## Results for point defects in crystals that contain hafnium: change in volume per atom, distance to the site's neighbours and substitution energy

The change in volume per atom, distance to the site's neighbours and substitution energy of 12 point defects in crystals that contain hafnium were computed with PET-OMat-S. UPET 0.3.1 was used for all runs, and the table shows the results.

| crystal | crystal structure | defect | change in volume (%) | mean distance to neighbours (Å) | substitution energy (eV) |
|---|---|---|---|---|---|
| HfW2 | cubic Laves | Sc-doped, cell of 24 atoms | 0.12 | 3.19 | 0.5 |
| HfNbGa4 | Pmmm | W-doped, cell of 36 atoms | -0.26 | 2.95 | 1.4 |
| HfP | P6_3/mmc | Se-doped, cell of 32 atoms | 0.80 | 2.69 | 1.0 |
| HfMo2 | cubic Laves | Re-doped, cell of 24 atoms | -0.22 | 2.68 | -0.5 |
| Hf2TeS3 | Ima2 | Al-doped, cell of 24 atoms | -2.03 | 2.46 | 2.3 |
| Hf2TiCN2 | P3m1 | S-doped, cell of 24 atoms | 3.44 | 2.42 | 0.5 |
| HfNi2Si2 | I4/mmm | Ag-doped, cell of 25 atoms | 2.51 | 2.42 | 2.1 |
| HfSiO4 | I4_1/amd | Y-doped, cell of 36 atoms | 2.45 | 2.30 | 2.1 |
| HfO2 | Pca2_1 | Nb-doped, cell of 24 atoms | -0.38 | 2.14 | 3.8 |
| Ba2ZrHfO6 | P4/mmm | Nb-doped, cell of 40 atoms | -0.48 | 2.05 | 2.9 |
| ZrHfO4 | P-4m2 | Cu-doped, cell of 24 atoms | -0.62 | 2.00 | 11.3 |
| HfB2 | P6/mmm | N-doped, cell of 24 atoms | -0.61 | 1.82 | 3.0 |

Of all crystals in the table, Cu-doped ZrHfO4 has the highest substitution energy and Re-doped HfMo2 the lowest. The distance to the site's neighbours and the substitution energy tend to move in opposite directions. A larger distance to the site's neighbours usually comes with a lower substitution energy. Compare W-doped HfNbGa4 with S-doped Hf2TiCN2. The distance to the site's neighbours is 2.95 Å for W-doped HfNbGa4 and 2.42 Å for S-doped Hf2TiCN2. The substitution energy is 1.4 eV for W-doped HfNbGa4 and 0.5 eV for S-doped Hf2TiCN2, so it is higher for the crystal with the larger distance to the site's neighbours. Of the crystals in the table, 4 contain oxygen. They average 5.0 eV in substitution energy. The remaining crystals average 1.3 eV.